Computed Fermi velocity and mean nearest-neighbour distance across crystals that contain niobium

Using LDA in Quantum ESPRESSO 7.5, the Fermi velocity and mean nearest-neighbour distance were calculated for 13 crystals that contain niobium, and the results are tabulated below. Mean atomic masses are taken from the formulae, not from the calculations.

| crystal | structure | mean Fermi velocity (×10⁵ m/s) | mean nearest-neighbour distance (Å) | mean atomic mass (u) |
|---|---|---|---|---|
| Nb2WMo | P2/m | 6.832 | 2.75 | 116.4 |
| NbTe2 | CdI2 type | 4.692 | 2.77 | 116.0 |
| TaNbGe | P3m1 | 4.711 | 2.60 | 115.5 |
| NbMo | R-3m | 6.083 | 2.73 | 94.4 |
| NbAs | rock salt | 5.561 | 2.59 | 83.9 |
| TaNbCN | R3m | 7.909 | 2.17 | 75.0 |
| TaNbC2 | P-6m2 | 6.389 | 2.21 | 74.5 |
| HfNbCN | P4/mmm | 8.126 | 2.22 | 74.4 |
| NbGaNi2 | Heusler | 3.387 | 2.54 | 70.0 |
| NbAlCo2 | P4/mmm | 3.994 | 2.47 | 59.4 |
| NbS2 | R-3m | 4.698 | 2.45 | 52.3 |
| NbB2 | P6/mmm | 8.484 | 1.99 | 38.2 |
| NbSiC2 | P-4m2 | 3.409 | 1.95 | 36.3 |

Of all the entries, NbB2 has the highest Fermi velocity, at 8.484 ×10⁵ m/s. The lowest Fermi velocity, 3.387 ×10⁵ m/s, is found for NbGaNi2. No clear link between the mean nearest-neighbour distance and the Fermi velocity appears in these data. A similar mean nearest-neighbour distance does not mean a similar Fermi velocity. For Nb2WMo and NbTe2 the mean nearest-neighbour distance is 2.75 Å and 2.77 Å, but the Fermi velocity is 6.832 ×10⁵ m/s and 4.692 ×10⁵ m/s.